## Calculated mean nearest-neighbour distance and surface energy of films with (100) faces that contain oxygen

Calculations with MACE-MPA-0 in MACE 0.3.16 gave the mean nearest-neighbour distance and surface energy of 13 films with (100) faces that contain oxygen. The table below shows the results.

```
crystal         crystal structure    film  mean nearest-neighbour distance (Å)  surface energy (J/m²)
LaClO(100)                 P4/nmm  10.2 Å                                 2.57                   0.71
YClO(100)                  P4/nmm   7.8 Å                                 2.41                   0.67
LaCuSO(100)                P4/nmm   6.0 Å                                 2.27                   0.78
Na2BiSbO4(100)                 C2  14.7 Å                                 2.14                   0.45
ZrO2(100)                  P2_1/c   5.1 Å                                 2.07                   1.14
LaTaO4(100)                 I-4m2   6.0 Å                                 2.01                   0.69
Zn3SO2(100)                  Imm2   3.5 Å                                 1.96                   0.42
TeO2(100)              P2_12_12_1   4.3 Å                                 1.92                   0.21
GeO2(100)                  rutile  11.1 Å                                 1.88                   0.90
TiVO4(100)                   Cmmm   6.4 Å                                 1.86                   0.21
MgGeO3(100)                  C2/m  12.4 Å                                 1.83                   0.28
TiWO5(100)                 Pmn2_1   5.7 Å                                 1.82                   0.59
SiO2(100)                P4_32_12  12.6 Å                                 1.59                   1.79
```

The mean nearest-neighbour distance of GeO2(100) and TiVO4(100) is nearly the same (1.88 Å and 1.86 Å). Their surface energy values, 0.90 J/m² and 0.21 J/m², are clearly apart. No clear link between the mean nearest-neighbour distance and the surface energy appears in these data.